Electron affinity, minimum direct gap and ionisation energy computed for a set of films that contain germanium

Below are the electron affinity, minimum direct gap and ionisation energy of 21 films that contain germanium. They were calculated with GPAW 26.7.0, using PBE0@PBE. The crystal structures had been relaxed with PBE before these calculations.

```
crystal	crystal structure	film	electron affinity (eV)	minimum direct gap (eV)	ionisation energy (eV)
HfGeO4(001)	I4_1/a	10.6 Å	3.1	6.4	9.219
SiGeO4(001)	P2_1	7.1 Å	4.5	5.4	9.906
Sr3Ge2PbCl12(11-20)	–	8 Å, Ge at the surface	2.4	5.4	7.714
SiGeN2O(100)	P2_1	19.3 Å	3.0	5.3	8.143
GeO2(0001)	P3_121	7.7 Å	4.9	5.1	10.032
Si3Ge(11-20)	P3m1	3.9 Å, H-capped	2.0	4.6	6.357
CsGeBr3(11-20)	R3m	8.0 Å	2.6	4.1	6.678
Ge3SO5(001)	–	11 Å, S at the surface	4.6	3.6	8.189
GeSnO4(010)	P2_1/c	7.5 Å	6.0	3.3	9.210
Ge3SeO5(001)	–	11 Å, Se at the surface	4.4	3.1	7.481
GeSnN2(010)	Ima2	3.9 Å	3.2	2.9	5.839
SiGe5(100)	I-4m2	6.1 Å, H-capped	2.7	2.8	5.367
Si2GeN4(010)	P2_1/m	4.5 Å	4.6	2.6	7.164
Si5Ge(11-20)	P3m1	7.8 Å, H-capped	2.9	2.5	5.435
Ge2SnN4(010)	P2_1/m	6.4 Å	4.9	2.2	7.180
SiGe6(100)	C2/m	16.3 Å, H-capped	3.2	2.1	5.089
Ge5Te3SeS(010)	Cm	8.2 Å	3.5	2.0	5.479
Ge2SnTe2S(010)	Cm	6.3 Å	3.7	1.8	5.303
HfGeTe4(110)	Cmc2_1	7.7 Å	3.8	1.6	5.460
GeTe(11-20)	R3m	10.6 Å	3.8	1.6	5.444
RuGeS(100)	Pmn2_1	7.4 Å	4.4	0.5	4.865
```

The largest minimum direct gap was found for HfGeO4(001), at 6.4 eV. The smallest minimum direct gap belonged to RuGeS(100), at 0.5 eV. As a tendency, the minimum direct gap was larger for crystals with a higher ionisation energy.

Against this tendency, the minimum direct gap of Ge3SeO5(001) (3.1 eV) was smaller than that of Si3Ge(11-20) (4.6 eV), even though its ionisation energy was higher (7.481 eV against 6.357 eV). The 7 crystals that contain oxygen had a mean minimum direct gap of 4.6 eV, the others one of 2.6 eV.